**Minimum optical phonon frequencies calculated for crystals that contain phosphorus**

The following table contains calculated values of minimum optical phonon frequencies for 9 crystals that contain phosphorus. The calculations were carried out in UPET with PET-MAD-S 1.6. The mean atomic mass in the table is not a result of the calculations. It follows directly from the formula.

```
crystal           mean atomic mass (u)  min. optical phonon at Γ (cm⁻¹)
In3AuP4 (Pmmm)                    83.2                           -225.7
Ga2InAsP2 (Imm2)                  65.2                             66.4
AlIn2Sb2P (C2/m)                  88.5                           -202.6
AlSbP2 (Cm)                       52.7                             61.6
GaInAsP (R3m)                     72.6                             60.2
TaNb2P3 (P3m1)                    76.6                            -63.8
RbWP2F (P4/mmm)                   70.1                            -70.0
Ga4InAs3P2 (R3m)                  68.0                             42.2
AlPb2PS6 (Fm-3m)                  66.5                           -165.3
```

It can be seen that minimum optical phonon frequency and mean atomic mass mostly run in opposite directions: the crystals with a higher minimum optical phonon frequency usually have a lower mean atomic mass. An exception to this tendency is formed by GaInAsP and AlPb2PS6. The minimum optical phonon frequency of GaInAsP is higher (60.2 cm⁻¹ against -165.3 cm⁻¹), yet its mean atomic mass (72.6 u) is higher than that of AlPb2PS6 (66.5 u). For the 3 crystals that contain gallium, the minimum optical phonon frequency averages 56.3 cm⁻¹. The remaining crystals average -111.0 cm⁻¹. In the table of phonon frequencies, a negative value is used to stand for an imaginary frequency. Such a frequency indicates that the structure is not stable in this form. Some of the crystals considered here exist only on paper, and calculations of this kind cannot show whether all of them can be made.